## The band gap, effective hole mass and effective electron mass of crystals of space group Cm

For 6 crystals of space group Cm, the band gap, effective hole mass and effective electron mass were calculated with PBE using CP2K, and the results are gathered in the following table.

| crystal | band gap (eV) | hole mass (mₑ) | electron mass (mₑ) |
|---|---|---|---|
| Al3Ga2Sb2As2P | 0.314 | 0.3 | 0.06 |
| AlGaB4As6 | 0.328 | 0.2 | 0.35 |
| ScAlIn4N6 | 0.684 | 0.4 | 0.14 |
| Al3Ga3Sb2As4 | 0.418 | 0.1 | 0.04 |
| YSc3Al2N6 | 0.604 | 0.5 | 0.31 |
| Al2InN3 | 1.613 | 0.6 | 0.22 |

On the whole, crystals with a larger effective hole mass also tend to have a larger band gap, although the tendency is not without exceptions. Al3Ga2Sb2As2P runs against this tendency: its effective hole mass of 0.3 mₑ is larger than that of Al3Ga3Sb2As4 (0.1 mₑ), yet its band gap, 0.314 eV, is smaller than the 0.418 eV found for Al3Ga3Sb2As4.